## Results for films that contain titanium: work function and surface energy

Using VASP with PBEsol, I calculated the work function and surface energy of 11 films that contain titanium, as listed below.

```
crystal           crystal structure    film  work function (eV)  surface energy (J/m²)
Zr2Ti2C3N(11-20)               R-3m   4.7 Å               3.664                  3.397
Ti2MoSi6(001)                  C222  19.4 Å               3.757                  2.197
HfTiNbN3(110)                  I4mm   6.6 Å               2.697                  1.587
Ti2WSi6(001)                   C222  12.9 Å               3.805                  2.220
Ti2AlSi3(010)                  Amm2   7.2 Å               4.279                  2.307
Ti2SeS(11-20)                 P-6m2   8.2 Å               3.788                  1.310
Ti2InN3(10-10)                P-3m1  10.6 Å               3.748                  1.561
TiWO4(010)                     Cmmm  10.3 Å               4.702                  0.929
HfTiN2(010)                    C2/m   4.6 Å               3.391                  3.104
ZrTiNbN3(010)                  Imm2   6.6 Å               2.719                  1.509
TiAlRu2(110)                Heusler  17.0 Å               4.707                  2.544
```

There was no clear trend between the work function and the surface energy in this set. TiWO4(010) and TiAlRu2(110) had nearly the same work function (4.702 eV and 4.707 eV) but clearly different surface energy: 0.929 J/m² against 2.544 J/m².